### Maximum shift of a host atom, maximum gap near the Fermi level and outward shift of the neighbours of point defects in crystals that contain antimony: calculated values

The following table presents the maximum shift of a host atom, maximum gap near the Fermi level and outward shift of the neighbours of 7 point defects in crystals that contain antimony, as calculated with r2SCAN using the unnamed plane-wave code.

```
crystal	crystal structure	defect	max. shift of a host atom (Å)	max. gap near the Fermi level (eV)	mean outward shift of neighbours (Å)
InSbSe3	–	In vacancy, sheet, cell of 34 atoms	0.479	1.107	-0.10
Al4SbAs2P	P-42m	As vacancy, cell of 63 atoms	0.424	0.653	-0.25
MgSb2O6	P4_2/mnm	O vacancy (site 1 of 2), cell of 35 atoms	0.244	1.414	0.00
TaRuSb	half-Heusler	Sb-on-Ru antisite, cell of 24 atoms	0.186	0.380	0.15
Bi4Sb2Te9	–	Bi-on-Te antisite (next to 3 Bi), sheet, cell of 30 atoms	0.162	0.893	-0.11
Ga2SbAs	P-4m2	Sb-on-As antisite, cell of 32 atoms	0.137	0.479	0.12
AlIn5Sb6	Pmm2	Al-on-In antisite (site 2 of 3), cell of 24 atoms	0.126	0.369	-0.12
```

The largest maximum gap near the Fermi level in the table belongs to the O vacancy in MgSb2O6, with 1.414 eV. The smallest maximum gap near the Fermi level is that of the Al-on-In antisite in AlIn5Sb6, with 0.369 eV. A larger maximum gap near the Fermi level is, for the most part, accompanied by a larger maximum shift of a host atom. The O vacancy in MgSb2O6 and the In vacancy in InSbSe3 do not follow the tendency. The maximum gap near the Fermi level is 1.414 eV for the O vacancy in MgSb2O6 and 1.107 eV for the In vacancy in InSbSe3, so larger for the O vacancy in MgSb2O6, while the maximum shift of a host atom of the O vacancy in MgSb2O6 (0.244 Å) is smaller than that of the In vacancy in InSbSe3 (0.479 Å).